**Crystals that contain potassium: formation energy and mean nearest-neighbour distance**

We have now calculated the formation energy and mean nearest-neighbour distance for 18 crystals that contain potassium, using r2SCAN in VASP, and the results are collected in the table.

```
crystal                   formation energy (eV/atom)  mean nearest-neighbour distance (Å)
K2MgC2O6 (R-3m)                               -2.093                               1.6267
KLaTi2O6 (I-42m)                              -3.356                               2.0905
K2TaNbO6 (Amm2)                               -2.889                               2.1032
KLaTiO4 (P4/nmm)                              -3.313                               2.1206
KLaZr2O6 (I-42m)                              -3.526                               2.2029
Rb2KAsF6 (Fm-3m)                              -2.687                               2.3250
KAgF3 (cubic perovskite)                      -2.061                               2.3358
KGaS2 (I-42d)                                 -1.195                               2.4994
KBiO2 (R-3m)                                  -1.407                               2.5204
KCuP (P6_3/mmc)                               -0.316                               2.6360
K2CuPbCl6 (Fm-3m)                             -1.473                               2.6995
K4ZnP2 (R-3m)                                 -0.522                               2.8283
K2AuSbCl6 (Fm-3m)                             -1.270                               2.8573
KAu5 (P6/mmm)                                 -0.254                               2.8834
KLiZnTe2 (I-4m2)                              -1.014                               2.9289
K2AgAs (Cmcm)                                 -0.504                               2.9768
K2SnI6 (P4/mnc)                               -1.136                               3.0755
KBi2 (cubic Laves)                            -0.329                               3.5679
```

KAu5 comes out on top for formation energy with -0.254 eV/atom, while KLaZr2O6 sits at the bottom with -3.526 eV/atom. Where the formation energy is higher, the mean nearest-neighbour distance is usually larger too. KCuP and K2SnI6 go against this. The formation energy of KCuP is higher (-0.316 eV/atom versus -1.136 eV/atom), but its mean nearest-neighbour distance, 2.6360 Å, is smaller than the 3.0755 Å of K2SnI6.